### A table of density of states near the Fermi level and work function for films that contain palladium

This table collects calculated values for 8 films that contain palladium. The properties shown are density of states near the Fermi level and work function, and every value comes from r2SCAN calculations in VASP. The crystal structures used here were relaxed beforehand with a different method, PBEsol.

```
crystal           crystal structure                     film  DOS within 0.2 eV of the Fermi level (states/eV per atom)  work function (eV)
CaPd2As2(100)                I4/mmm                    6.4 Å                                                        0.4                 4.1
NiPd3(001)                     C2/c                    6.6 Å                                                        1.0                 5.0
Co3Pd2Ir(100)                     –   8 Å, Ir at the surface                                                        0.8                 4.5
CoPdSi2(001)                   P2_1                    9.2 Å                                                        0.5                 4.8
Ni2Pd2Si3Ge(010)                  –  11 Å, Ge at the surface                                                        0.4                 4.7
Ag2Pd7(10-11)                     –  11 Å, Ag at the surface                                                        1.4                 4.8
PdGe(001)                      Pnma                    6.2 Å                                                        0.4                 4.4
Mn2CoPd(110)                 P4/mmm                    6.2 Å                                                        0.5                 4.5
```

In this table, a larger work function mostly comes with a higher density of states near the Fermi level. We should read this as a tendency, since not every pair of crystals follows it. One exception is given by CoPdSi2(001) and Co3Pd2Ir(100), with values of work function of 4.8 eV and 4.5 eV and values of density of states near the Fermi level of 0.5 states/eV per atom and 0.8 states/eV per atom. Here the crystal with the larger work function, CoPdSi2(001), has the lower density of states near the Fermi level. The crystal with the largest work function is NiPd3(001) (5.0 eV), and the one with the smallest work function is CaPd2As2(100) (4.1 eV).